The table below lists the minimum direct gaps of 8 crystals of space group Cm, calculated with LAK in VASP. All calculations start from structures relaxed beforehand with rev-vdW-DF2. The mean atomic mass in the table is not a calculated result but follows directly from the chemical formula.

```
crystal	minimum direct gap (eV)	mean atomic mass (u)
GePb3O4	1.974	94.78
CdSn3O4	1.303	66.57
SrSn3O4	1.145	63.47
MgSn3O4	1.805	55.55
B5SbN6	3.570	21.65
InB5N6	3.558	21.08
ScB5N6	3.719	15.25
AlB5N6	3.540	13.76
```

Crystals with a larger minimum direct gap tend to have a lower mean atomic mass. GePb3O4 and SrSn3O4 run against this tendency. GePb3O4 has the larger minimum direct gap of the two (1.974 eV and 1.145 eV), while its mean atomic mass is higher (94.78 u and 63.47 u). The mean minimum direct gap is 1.557 eV among the 4 crystals that contain oxygen and 3.597 eV among the others.